Calculations with PBE in Quantum ESPRESSO gave the density of states near the Fermi level and defect formation energy of 16 point defects in crystals that contain silver, which are collected in the table below.

```
crystal     crystal structure                                                defect  DOS within 0.4 eV of the Fermi level (states/eV per atom)  defect formation energy (eV)
Lu2AgIrBi2                R3m            Bi vacancy (4-fold site), cell of 23 atoms                                                        0.3                          2.85
Ti2Ag                  I4/mmm                          Ti vacancy, cell of 26 atoms                                                        0.9                          2.28
KAgMo2C2                P-6m2                          Mo vacancy, cell of 23 atoms                                                        0.6                          2.20
ZnAg3                    Cmmm                      N interstitial, cell of 33 atoms                                                        0.3                          2.18
Al3Ag                     P-1                     Ag interstitial, cell of 33 atoms                                                        0.3                          1.99
Ag5Pb2O6                P-31m                           O vacancy, cell of 25 atoms                                                        0.2                          1.73
AgW3                     P2/m      Ag-on-W antisite (site 2 of 2), cell of 24 atoms                                                        0.6                          1.63
Al4Ni2AgRu               R-3m                          Ni vacancy, cell of 31 atoms                                                        0.3                          1.23
CuAgAu3Sn3                 Pm            Au vacancy (site 3 of 3), cell of 31 atoms                                                        0.4                          0.87
AgInTe2                   R3m  Te vacancy (next to 3 Ag and 1 In), cell of 27 atoms                                                        0.1                          0.87
MgAg2                    C2/m                          Mg vacancy, cell of 35 atoms                                                        0.3                          0.77
AgPb                CsCl type                          Pb vacancy, cell of 31 atoms                                                        0.4                          0.64
AlNiCuAg                F-43m                   Ag-on-Cu antisite, cell of 32 atoms                                                        0.4                          0.44
In2Ag4SnSb               Pmm2                   Sb-on-Sn antisite, cell of 32 atoms                                                        0.4                          0.12
AgAu                     R-3m                   Au-on-Ag antisite, cell of 32 atoms                                                        0.3                         -0.09
NaAg2             cubic Laves                      O interstitial, cell of 25 atoms                                                        0.3                         -0.73
```

Knowing the density of states near the Fermi level of a crystal in this table gave little indication of its defect formation energy. No crystal in the table exceeded the Bi vacancy in Lu2AgIrBi2 in defect formation energy (2.85 eV), and none fell below the O interstitial in NaAg2 (-0.73 eV).

Each defect was neutral, and its energy was defined for atoms exchanged with the pure elements.